## Calculated mean nearest-neighbour distance, formation energy and density of crystals of space group P6_3/mmc

Below are the mean nearest-neighbour distance, formation energy and density of 17 crystals of space group P6_3/mmc, as calculated using SevenNet-l3i5+D3(BJ) in SevenNet 0.13.0. The mean atomic mass is derived from the formula, not from the calculations.

| crystal | mean nearest-neighbour distance (Å) | formation energy (eV/atom) | density (g/cm³) | mean atomic mass (u) |
|---|---|---|---|---|
| WS2 | 2.409 | -0.97 | 7.8 | 82.7 |
| MoSe2 | 2.531 | -0.69 | 7.0 | 84.6 |
| GaInO3 | 2.004 | -1.80 | 6.6 | 46.5 |
| MoS2 | 2.403 | -1.01 | 5.1 | 53.4 |
| CsCdBr3 | 3.009 | -1.49 | 4.7 | 97.0 |
| BaH2 | 2.684 | -0.54 | 4.6 | 46.4 |
| CuScO2 | 1.901 | -2.38 | 4.6 | 35.1 |
| Rb3W2Cl9 | 2.638 | -1.45 | 4.2 | 67.4 |
| GaS | 2.341 | -0.73 | 3.9 | 50.9 |
| ScN | 2.126 | -1.92 | 3.7 | 29.5 |
| Rb2S | 3.340 | -1.08 | 3.5 | 67.7 |
| Rb3Mo2Cl9 | 2.648 | -1.53 | 3.3 | 54.8 |
| Rb3Cr2Cl9 | 2.566 | -1.69 | 3.0 | 48.5 |
| Na2CO3 | 1.689 | -1.79 | 2.4 | 17.7 |
| Li2CO3 | 1.613 | -1.82 | 2.2 | 12.3 |
| NaLiCO3 | 1.670 | -1.72 | 2.1 | 15.0 |
| SiO2 | 1.611 | -2.78 | 1.9 | 20.0 |

Crystals whose density is higher mostly show a higher mean atomic mass as well. Compare GaInO3 with Rb2S: density 6.6 g/cm³ against 3.5 g/cm³, mean atomic mass 46.5 u against 67.7 u. Here the higher density comes with a lower mean atomic mass, contrary to the tendency.

Rb2S has heavier atoms than GaInO3 yet the lower density. This is due to its larger volume per atom, 32.5 Å³ as opposed to 11.8 Å³. The comparison of CuScO2 with Rb3Mo2Cl9 also runs counter to the pattern. The density is higher for CuScO2 (4.6 g/cm³ against 3.3 g/cm³), whereas the mean atomic mass of CuScO2 is lower (35.1 u against 54.8 u). Although the atoms of Rb3Mo2Cl9 are heavier than those of CuScO2, Rb3Mo2Cl9 is less dense. The reason is its larger volume per atom, 27.2 Å³ compared with 12.7 Å³. For the 3 entries that contain carbon, the mean density is 2.2 g/cm³. The remaining entries have a mean of 4.6 g/cm³.